## A table of computed density and formation energy for crystals of three elements

The table lists 16 crystals of three elements with their density and formation energy. We calculated these values with PBEsol, using GPAW.

| crystal | structure | density (g/cm³) | formation energy (eV/atom) |
|---|---|---|---|
| TaWC2 | Imm2 | 14.967 | −0.243 |
| TaMo3N4 | P2/m | 10.917 | −0.750 |
| Ni3Pd3Sb2 | I-4m2 | 10.736 | −0.253 |
| BaIr2B2 | I4/mmm | 10.414 | −0.473 |
| Hg3NF3 | Pm-3m | 10.217 | −0.577 |
| ZrWSi | P-62m | 10.206 | −0.589 |
| Ti2NbRu3 | P4/mmm | 9.361 | −0.562 |
| ZrHfNb4 | F-43m | 9.184 | 0.048 |
| LaGa3Rh | I4mm | 7.700 | −0.725 |
| HfTiSi2 | Pmn2_1 | 7.480 | −0.863 |
| TaSnS2 | P6_3/mmc | 7.416 | −0.949 |
| CaRh2P2 | I4/mmm | 6.619 | −1.012 |
| ZrTiN2 | P-6m2 | 6.583 | −1.808 |
| BaGa3Sn2 | P-3m1 | 6.500 | −0.345 |
| GaInSe3 | R32 | 6.003 | −0.444 |
| NiSi3P4 | I-42m | 3.199 | −0.284 |

The density and the formation energy show no clear relation in this table. The density barely separates ZrTiN2 (6.583 g/cm³) from BaGa3Sn2 (6.500 g/cm³). The formation energy does, with −1.808 eV/atom against −0.345 eV/atom.